The table lists maximum atomic spin moment and maximum gap near the Fermi level for 13 point defects in crystals that contain chlorine. All values are calculated with HSE06 in VASP. Geometries come from a relaxation with PBE.

```
crystal      crystal structure                                                                      defect  max. spin moment of an atom (μB)  max. gap near the Fermi level (eV)
Cs2InAgCl6               Fm-3m                                                                    16.7% Se                              0.54                                0.90
InAgPCl                     Cm                         11.1% Mg, +4.5% biaxial strain in the (10-10) plane                              0.11                                1.00
CsTlBrCl                  P4mm                                                  Cd-doped, cell of 32 atoms                              0.35                                1.37
Pb2BrClF2                 P4mm                                                   S-doped, cell of 24 atoms                              0.53                                1.91
Na3ICl2                  P-3m1                                                Cl vacancy, cell of 23 atoms                              0.01                                2.24
Li2ICl                    R-3m                                                 I vacancy, cell of 27 atoms                              0.02                                2.37
Cs2CrAgCl6               P-3m1                                           Cs interstitial, cell of 31 atoms                              3.70                                2.69
LaCl3                   P6_3/m                                                   S-doped, cell of 24 atoms                              0.51                                2.84
CsMgCl3               P6_3/mmc                                                Cl vacancy, cell of 29 atoms                              0.05                                4.10
Li3BrCl2                  P3m1                                                   S-doped, cell of 48 atoms                              0.51                                4.61
K4I3Cl                   Pm-3m                          K vacancy (next to 2 Cl and 4 I), cell of 31 atoms                              0.11                                4.89
Cs2Rb2BrCl3               Pmm2  Rb interstitial, +0.8% biaxial strain in the (100) plane, cell of 33 atoms                              0.03                                5.20
K2NaCl3                  P-3m1      Na vacancy, −1.2% biaxial strain in the (0001) plane, cell of 23 atoms                              0.12                                6.11
```

The Na vacancy in K2NaCl3 has the largest maximum gap near the Fermi level (6.11 eV), and Cs2InAgCl6 with 16.7% Se has the smallest maximum gap near the Fermi level (0.90 eV). In this table, maximum atomic spin moment does not follow maximum gap near the Fermi level in any clear way. 3 crystals contain silver. Their mean maximum gap near the Fermi level is 1.53 eV, that of the others 3.56 eV.